The table lists the minimum optical phonon frequency, band gap and volume per atom of 6 crystals of space group Pmm2, which we calculate with PBEsol in VASP 6.6.1.

```
crystal    min. optical phonon at Γ (cm⁻¹)  band gap (eV)  volume per atom (Å³)
Al5GaSb6                             45.08           0.90                  29.2
HfTi2TaN4                           145.90           0.00                  10.1
Si7Ge                               105.48           0.41                  20.4
FeCoNiPt                            123.02           0.00                  11.9
ZrTiSn2O6                           -64.26           1.43                  13.5
NbVN2                               263.79           0.00                   9.5
```

The table shows a tendency for the band gap to decrease as the minimum optical phonon frequency increases.

Each negative frequency in the table represents an imaginary phonon frequency. Its presence tells us that the structure, in this form, is not stable.